Listed below are 14 crystals of space group Pmm2 together with their shear modulus and mean nearest-neighbour distance. All values were calculated with LDA using CP2K 2026.2.

| crystal | shear modulus (GPa) | mean nearest-neighbour distance (Å) |
|---|---|---|
| Al3BAs2P2 | 53.9 | 2.269 |
| In3BAs2P2 | 30.0 | 2.297 |
| AlInAsP | 37.3 | 2.433 |
| SiGe2Sn | 46.2 | 2.457 |
| Zn3HgTe3S | 23.9 | 2.482 |
| GaInSbP | 32.4 | 2.501 |
| GaSb3As3P | 23.2 | 2.577 |
| GaInBiAs | 24.1 | 2.590 |
| AlGa7Sb8 | 34.2 | 2.623 |
| Cd4TeSe3 | 16.1 | 2.638 |
| Al2GaInSb4 | 30.0 | 2.650 |
| Hg4TeSe3 | 14.4 | 2.655 |
| AlGaIn2Sb4 | 27.0 | 2.682 |
| HgPb3Te3S | 22.0 | 2.830 |

The largest mean nearest-neighbour distance in the table is found for HgPb3Te3S (2.830 Å), the smallest for Al3BAs2P2 (2.269 Å). A tendency can be seen for the mean nearest-neighbour distance to be smaller in crystals whose shear modulus is higher. An exception is found for AlGa7Sb8 and Zn3HgTe3S: the shear modulus of AlGa7Sb8 is higher (34.2 GPa against 23.9 GPa), yet its mean nearest-neighbour distance is larger (2.623 Å against 2.482 Å).